This memo covers 6 crystals of space group P6_3/mmc that contain boron. For each, lattice parameter a and c-axis phonon-limited resistivity at 300 K were calculated with PBEsol, using the unnamed plane-wave code.

```
crystal  a (Å)  c-axis phonon-limited resistivity at 300 K (μΩ cm)
ReB2     2.892                                                2.83
RuB2     2.895                                               15.45
OsB2     2.915                                               26.46
Zr2RuB   3.272                                               62.90
Ti2InB   3.190                                               76.59
Ti2AlB   3.120                                               93.70
```

The trend is positive. Crystals whose lattice parameter a is larger usually show a higher c-axis phonon-limited resistivity at 300 K. Zr2RuB and Ti2AlB do not fit. With 3.272 Å against 3.120 Å, Zr2RuB has the larger lattice parameter a. Its c-axis phonon-limited resistivity at 300 K, 62.90 μΩ cm, is nonetheless lower than that of Ti2AlB, 93.70 μΩ cm. The c-axis phonon-limited resistivity at 300 K of Ti2AlB is the highest in the set (93.70 μΩ cm). The c-axis phonon-limited resistivity at 300 K of ReB2 is the lowest (2.83 μΩ cm).